Data brief: formation energy and lattice parameter a of crystals of space group Pm-3n

This brief covers 9 crystals of space group Pm-3n. For each, it gives formation energy and lattice parameter a. The values come from PBEsol calculations run in Quantum ESPRESSO.

| crystal | formation energy (eV/atom) | a (Å) |
|---|---|---|
| Nb3Hg | 0.063 | 5.2285 |
| Ta3Au | −0.070 | 5.1740 |
| Nb3Ni | −0.072 | 5.0272 |
| Nb3Sn | −0.216 | 5.2564 |
| Hf3Ge | −0.278 | 5.3726 |
| Ga3Pt | −0.298 | 4.9871 |
| V3Ge | −0.389 | 4.7036 |
| Ti3Ir | −0.582 | 4.9559 |
| MgO | −2.591 | 5.5914 |

No crystal here exceeds MgO in lattice parameter a, at 5.5914 Å. None falls below V3Ge, at 4.7036 Å. In this set, the lattice parameter a does not follow the formation energy in any clear way.